The electron affinity, band gap and ionisation energy of 13 films with (11-20) faces, calculated at the PBE+D3 level with CP2K, are listed in the table. All calculations were carried out on structures previously relaxed with PBE.

```
crystal            crystal structure                    film  electron affinity (eV)  band gap (eV)  ionisation energy (eV)
RbLaO2(11-20)                   R-3m                   5.6 Å                    1.35          1.358                   2.710
Li3P(11-20)                 P6_3/mmc                   4.2 Å                    2.35          0.897                   3.246
ZnCdTeSe(11-20)                  R3m                   4.4 Å                    3.31          2.154                   5.466
Cd5Te4S(11-20)                   R3m                   4.6 Å                    3.46          2.074                   5.535
CsGeBr3(11-20)                   R3m                  16.0 Å                    3.51          2.059                   5.572
CaCd2As2(11-20)                P-3m1                   4.5 Å                    3.65          1.079                   4.729
Ga2AsP(11-20)                    R3m                   4.0 Å                    3.71          1.776                   5.482
Zn6Cd2SeS7(11-20)                  –  8 Å, Se at the surface                    3.89          2.247                   6.132
LiGaAsI(11-20)                   R3m                  10.4 Å                    3.98          1.039                   5.014
GaInAs2(11-20)                   R3m                   8.4 Å                    4.01          0.943                   4.955
Ga2In2AsP3(11-20)                R3m                  10.2 Å                    4.14          0.999                   5.135
Al4AsP3(11-20)                   R3m                   7.9 Å                    4.44          1.366                   5.803
InN(11-20)                  wurtzite                   7.2 Å                    4.84          0.540                   5.380
```

A higher ionisation energy is generally accompanied by a larger band gap, although the trend is not strict. This tendency is not followed by InN(11-20) and RbLaO2(11-20). Although the ionisation energy of InN(11-20) is higher (5.380 eV against 2.710 eV), its band gap of 0.540 eV is smaller than the 1.358 eV of RbLaO2(11-20). The trend is also broken by Al4AsP3(11-20) and ZnCdTeSe(11-20), since the ionisation energy of Al4AsP3(11-20) (5.803 eV) is higher than that of ZnCdTeSe(11-20) (5.466 eV), while the band gap of Al4AsP3(11-20) (1.366 eV) is smaller than that of ZnCdTeSe(11-20) (2.154 eV). The largest band gap is found for Zn6Cd2SeS7(11-20) (2.247 eV), the smallest for InN(11-20) (0.540 eV).